**The shear modulus and bulk modulus of crystals of space group Fmm2**

The shear modulus and bulk modulus of 14 crystals of space group Fmm2 were calculated with PET-OMat-S by means of UPET 0.3.1. The values are reported in the table below. Unlike the other quantities, the mean atomic mass follows from the formula and is not a calculated result.

```
crystal        mean atomic mass (u)  shear modulus (GPa)  bulk modulus (GPa)
W2MoSi4Ge2                    80.14                  144              193.18
Si2Ge3Sn3                     78.77                   34               50.89
MnCu2SnSe2S2                  65.35                   22               59.81
Nb3W2Mo2                     119.76                   74              219.93
Sr7CaIn2Bi2                  108.42                   11               21.81
Cs2Cu2IBr5                    91.93                    5               10.74
Cu2HgGeTe2S2                  89.95                   20               51.59
Fe2CoNiB2                     41.82                  114              228.41
Y2Zr3Hf2Ti                   107.04                   42               73.09
Al2Ga5InSb2P6                 59.17                   38               64.42
ZrTa3Si2                     115.04                  106              182.28
CoNi3B2                       42.77                  101              256.83
Y2ZrHf2Ti3                    96.20                   37               68.57
AlGa3Sb2P2                    67.70                   36               57.34
```

Crystals with a higher shear modulus tend to have a higher bulk modulus as well. Comparison of W2MoSi4Ge2 with CoNi3B2 shows a departure from this pattern. The shear modulus of W2MoSi4Ge2 is higher (144 GPa compared with 101 GPa), whereas its bulk modulus is lower (193.18 GPa compared with 256.83 GPa). The highest shear modulus in the table is found for W2MoSi4Ge2 (144 GPa), and the lowest shear modulus for Cs2Cu2IBr5 (5 GPa).